The ionisation energy and minimum direct gap of 9 films that contain aluminium are given below. Each value is a calculated result. The calculations used RPBE in GPAW. The structures used here come from a relaxation with PBEsol.

```
crystal             crystal structure                     film  ionisation energy (eV)  minimum direct gap (eV)
AlGa2Sb3(010)                    Imm2                   19.5 Å                    4.34                      1.0
Al3GaO6(100)                        –  12 Å, Ga at the surface                    6.98                      4.0
Al5Ga3B2N10(11-20)                  –    8 Å, B at the surface                    5.17                      2.3
GaAlP2(11-20)                     R3m                    5.8 Å                    5.51                      0.5
AlAs(11-20)                  wurtzite                    4.0 Å                    5.46                      2.2
AlN(11-20)                   P6_3/mmc                   13.2 Å                    4.44                      2.1
AlInCu2O4(010)                   C2/m                    4.6 Å                    4.37                      0.5
Al2O3(0001)                      R-3c                   17.4 Å                    6.39                      4.9
GaAlN2(11-20)                    P3m1                    9.4 Å                    5.68                      2.4
```

Crystals with a higher ionisation energy mostly have a larger minimum direct gap as well. This is a tendency, not a strict rule. An exception: GaAlP2(11-20) has an ionisation energy of 5.51 eV, above the 4.44 eV of AlN(11-20). Its minimum direct gap, 0.5 eV, is smaller than the 2.1 eV of AlN(11-20). Of all crystals here, Al3GaO6(100) has the highest ionisation energy. Its value is 6.98 eV. The lowest ionisation energy is that of AlGa2Sb3(010), at 4.34 eV.